# Crystals with the hcp structure compared by Drude plasma energy and Poisson's ratio

Given: the Drude plasma energy and Poisson's ratio of 11 crystals with the hcp structure, as calculated with PBEsol in VASP.

\begin{tabular}{lrr}
\hline
crystal & Drude plasma energy (eV) & Poisson's ratio \\
\hline
Al & 12.78 & 0.36 \\
In & 10.14 & 0.46 \\
Ir & 9.34 & 0.32 \\
Pb & 8.89 & 0.39 \\
Re & 7.73 & 0.30 \\
Mg & 7.69 & 0.27 \\
Pd & 6.63 & 0.40 \\
Co & 6.35 & 0.29 \\
Lu & 4.41 & 0.22 \\
Y & 4.19 & 0.24 \\
Sc & 3.94 & 0.25 \\
\hline
\end{tabular}

The Drude plasma energy ranges from 3.94 eV for Sc to 12.78 eV for Al. As a tendency, the Drude plasma energy is higher where the Poisson's ratio is higher. An exception: Pd has a higher Poisson's ratio than Ir (0.40 against 0.32), and still its Drude plasma energy of 6.63 eV is lower than that of Ir, 9.34 eV.